The table below lists the mean nearest-neighbour distance, effective hole mass and minimum direct gap of 10 crystals of space group I-4m2. All values were calculated with PBEsol in the unnamed plane-wave code.

```
crystal      mean nearest-neighbour distance (Å)  hole mass (mₑ)  minimum direct gap (eV)
LuScTa2O8                                 1.8943             1.5                     3.99
LuScNb2O8                                 1.8910             1.4                     3.59
LuScV2O8                                  1.7840             5.3                     2.75
Zn3Be2SeS4                                2.2322             0.4                     2.71
TaSbO4                                    2.0241             0.6                     1.91
Y2AlGa2N5                                 2.0228             2.7                     1.29
La3Ge2N3O4                                2.1193             1.1                     1.20
Y2CuPSe2                                  2.5671             0.9                     1.11
Mg2Zn2HgSe5                               2.5075             0.3                     0.89
Sc2SeS2                                   2.4985             1.2                     0.51
```

Crystals with a larger mean nearest-neighbour distance tend to have a smaller effective hole mass, though the trend has exceptions. The trend does not hold for Sc2SeS2 compared with TaSbO4. Although Sc2SeS2 has the larger mean nearest-neighbour distance, 2.4985 Å against 2.0241 Å, its effective hole mass of 1.2 mₑ is larger than the 0.6 mₑ of TaSbO4. A further case is Y2AlGa2N5 compared with LuScNb2O8: Y2AlGa2N5 has a larger mean nearest-neighbour distance, 2.0228 Å against 1.8910 Å, but an effective hole mass that is larger, 2.7 mₑ against 1.4 mₑ. At 5.3 mₑ, LuScV2O8 tops the table in effective hole mass, while Mg2Zn2HgSe5 sits at the bottom with 0.3 mₑ.